Calculations with r2SCAN in GPAW 26.7.0 were carried out for 9 crystals of space group Pm. The table lists the resulting density and volume per atom. Unlike the other columns, the mean atomic mass came directly from the composition.

```
crystal       density (g/cm³)  volume per atom (Å³)  mean atomic mass (u)
Cd2HgTe3                6.364                 35.15                 134.7
Cd8Te5Se3               5.658                 32.54                 110.9
In3Ag3Bi2               9.117                 24.73                 135.8
ZrHfTaSi               10.324                 19.25                 119.7
ZrTi3Si2Ge2             5.619                 16.12                  54.5
Ga2PN                   4.851                 15.78                  46.1
TiNi2PtSi4              6.955                 14.11                  59.1
Zn3MoN4                 5.867                 12.32                  43.5
Sr2CaMgC4O12            3.403                 11.70                  24.0
```

The upper end of the volume per atom range was 35.15 Å³, for Cd2HgTe3. The lower end was 11.70 Å³, for Sr2CaMgC4O12. In most cases, the crystals with the higher mean atomic mass also showed the larger volume per atom. In3Ag3Bi2 and Cd2HgTe3 went against this trend. In3Ag3Bi2 had the higher mean atomic mass of the two (135.8 u against 134.7 u), yet its volume per atom was smaller: 24.73 Å³ against 35.15 Å³. It was not determined here whether each crystal could actually be produced. Some existed only as calculated structures.